# Longitudinal speed of sound and Young's modulus of crystals of space group I4/mmm

For 18 crystals of space group I4/mmm, the longitudinal speed of sound and Young's modulus shown below come from calculations with MEAM, run in LAMMPS.

```
crystal	longitudinal speed of sound (km/s)	Young's modulus (GPa)
Ni2Pd	5.3	195.42
V4Pd5	5.4	151.14
MnNi4	5.7	203.24
Co2Ni	6.0	230.07
FeCo2Ni2	6.2	225.59
CoNi3	6.0	241.20
CoCu2	5.2	164.49
Co2Cu	5.6	196.99
Ni8W	5.9	259.12
Mn2FeCo5	5.5	127.86
FePd3	4.6	124.95
FeNi2	5.7	185.65
Pd8Mo	4.9	153.79
Co3Pd2	6.6	352.38
Co4Pd	6.1	271.82
V8Pt	5.6	161.81
FeCo8	6.0	221.49
Fe2Ni	5.6	163.60
```

As a rule, longitudinal speed of sound and Young's modulus rise together in this table. V8Pt and Ni2Pd go against this tendency. V8Pt has the higher longitudinal speed of sound (5.6 km/s against 5.3 km/s), yet its Young's modulus is lower than that of Ni2Pd: 161.81 GPa compared with 195.42 GPa. Looking at longitudinal speed of sound alone, Co3Pd2 leads with 6.6 km/s, and FePd3 trails with 4.6 km/s. The 9 crystals that contain cobalt have a mean longitudinal speed of sound of 5.9 km/s, the others one of 5.4 km/s.